**Crystals that contain caesium: band gaps**

For 6 crystals that contain caesium, the band gaps were calculated with optB88-vdW, using CP2K. The results are gathered in the table below. Before these calculations, the structures had been relaxed with another method, PBE. The column with the mean atomic mass is not calculated. Its values follow from the formula of each crystal.

```
crystal	structure	band gap (eV)	mean atomic mass (u)
CsAu2Cl3	Cmcm	1.759	106
CsAu2I3	Cmcm	1.409	151
CsAu2Br3	Cmcm	1.286	128
Cs2TaNbS6	Fm-3m	0.000	73
CsAgF3	I4/mcm	0.000	60
CsRb4Ca2As3	I4/mmm	0.000	78
```

If we compare the mean atomic mass with the band gap, we see a general tendency for a higher mean atomic mass to come with a larger band gap. An exception is CsAu2I3. Its mean atomic mass (151 u) is higher than that of CsAu2Cl3 (106 u), while its band gap (1.409 eV) is smaller than that of CsAu2Cl3 (1.759 eV). On average, the band gap is 1.485 eV for the 3 crystals that contain gold and 0.000 eV for the rest.